The following table gives the defect formation energy and maximum shift of a host atom of 12 point defects in crystals that contain oxygen, as calculated with PBEsol in VASP.

| crystal | crystal structure | defect | defect formation energy (eV) | max. shift of a host atom (Å) |
|---|---|---|---|---|
| Cu7AgO4 | P2/m | Cu interstitial, cell of 25 atoms | 1.60 | 1.13 |
| Na2AlGaO4 | Pc | Al-on-Ga antisite, cell of 32 atoms | -2.81 | 0.09 |
| WO3 | P4/nmm | W interstitial, cell of 33 atoms | 12.56 | 0.58 |
| LiAlO2 | R-3m | O vacancy, −0.75% biaxial strain in the (0001) plane, cell of 27 atoms | 6.91 | 0.05 |
| MgMoH2O5 | P-1 | O vacancy (site 3 of 5), cell of 35 atoms | 5.34 | 0.32 |
| Ta2O5 | Cmmm | H interstitial, cell of 29 atoms | 0.24 | 0.40 |
| LiH2BrO | Cmcm | O interstitial, cell of 41 atoms | 0.55 | 0.54 |
| Mg6SO5 | P2/m | Mg vacancy (site 2 of 4), cell of 23 atoms | 5.82 | 0.47 |
| ScGaO3 | P6_3/mmc | H interstitial, cell of 31 atoms | 1.02 | 0.50 |
| ScAlCu2O4 | P2/m | Sc-on-Cu antisite (6-fold site), cell of 32 atoms | -1.14 | 0.18 |
| Si2GeO6 | C2 | Si interstitial, cell of 37 atoms | 1.91 | 2.09 |
| Ca6SeSO4 | P-3m1 | Ca vacancy (next to 3 O and 3 S), cell of 35 atoms | 5.44 | 0.25 |

The largest maximum shift of a host atom in the table was found for the Si interstitial in Si2GeO6 (2.09 Å), the smallest for the O vacancy in LiAlO2 (0.05 Å). The values in the table gave no indication that the maximum shift of a host atom depended on the defect formation energy in a systematic way. Separating the 3 crystals that contain aluminium from the others gave a mean maximum shift of a host atom of 0.11 Å for the former and 0.70 Å for the latter. The defect energies were calculated for neutral defects, with atoms exchanged against the pure elements.